Ionisation energy and band gap of films that contain antimony

The following table contains calculated ionisation energy and band gap for 11 films that contain antimony. All calculations used PBE and were run in VASP 6.6.1.

| crystal | crystal structure | film | ionisation energy (eV) | band gap (eV) |
|---|---|---|---|---|
| GaIn2Sb3(010) | Imm2 | 13.8 Å | 4.4 | 0.24 |
| AlGa2SbAs2(11-20) | P3m1 | 6.3 Å | 5.0 | 0.26 |
| GaIn4Sb5(010) | Cm | 7.0 Å | 4.6 | 0.29 |
| Ga2InSb2P(11-20) | P3m1 | 6.5 Å | 4.9 | 0.45 |
| AlInSbAs(11-20) | P3m1 | 15.3 Å | 4.8 | 0.56 |
| Al2Ga3Sb5(11-20) | R3m | 8.8 Å | 4.7 | 0.71 |
| AlIn4Sb3N2(11-20) | R3m | 4.1 Å | 5.0 | 1.07 |
| Al3InSb2P2(010) | Cm | 8.4 Å | 5.2 | 1.12 |
| AlGaSbAs(11-20) | P3m1 | 8.4 Å | 5.0 | 1.20 |
| BaSb2O6(11-20) | P-31m | 10.8 Å | 7.0 | 2.16 |
| Al2Ga3SbN6(100) | – | 10 Å, Sb at the surface | 5.1 | 2.19 |

The values of ionisation energy span the interval between 4.4 eV, for GaIn2Sb3(010), and 7.0 eV, for BaSb2O6(11-20). On the whole, the band gap tends to be larger where the ionisation energy is higher. AlGa2SbAs2(11-20) and Al2Ga3Sb5(11-20) depart from this trend: AlGa2SbAs2(11-20) has the higher ionisation energy (5.0 eV against 4.7 eV), yet its band gap is smaller (0.26 eV against 0.71 eV).